**Films with (001) faces: electron affinity, band gap and ionisation energy**

Listed below are 10 films with (001) faces with their electron affinity, band gap and ionisation energy. These are calculated values, obtained with LDA in GPAW. The calculations used crystal structures that had previously been relaxed with r2SCAN.

| crystal | crystal structure | film | electron affinity (eV) | band gap (eV) | ionisation energy (eV) |
|---|---|---|---|---|---|
| Ta2O5(001) | C2/c | 13.4 Å | 5.96 | 2.7 | 8.7 |
| Pb3TeSe2(001) | Immm | 19.8 Å | 4.52 | 0.2 | 4.7 |
| PbSe(001) | rock salt | 9.4 Å | 3.91 | 0.7 | 4.7 |
| Pb2TeSe(001) | C2/m | 21.8 Å | 3.70 | 0.5 | 4.2 |
| BaWO4(001) | I4_1/a | 12.5 Å | 2.81 | 4.3 | 7.1 |
| PbF2(001) | Pnma | 15.3 Å | 2.23 | 4.2 | 6.4 |
| MgC2(001) | I4/mmm | 11.2 Å | 4.84 | 2.2 | 7.0 |
| Si3Sn(001) | Cmcm | 6.0 Å, H-capped | 3.54 | 1.4 | 4.9 |
| HfSnO4(001) | P2_1/c | 5.3 Å | 4.81 | 2.3 | 7.1 |
| BaO(001) | rock salt | 5.5 Å | 1.32 | 2.0 | 3.3 |

Crystals with a larger band gap tend, on the whole, to have a higher ionisation energy as well. For BaO(001) and Pb3TeSe2(001) the tendency is reversed. The band gap is 2.0 eV for BaO(001) and 0.2 eV for Pb3TeSe2(001), while the ionisation energy is 3.3 eV and 4.7 eV, so that the ionisation energy of BaO(001) is lower despite its larger band gap. Averaged over the 3 crystals that contain selenium, the band gap is 0.5 eV. For the remaining crystals it is 2.7 eV. At 4.3 eV, the band gap of BaWO4(001) is the largest in the table. That of Pb3TeSe2(001), at 0.2 eV, is the smallest.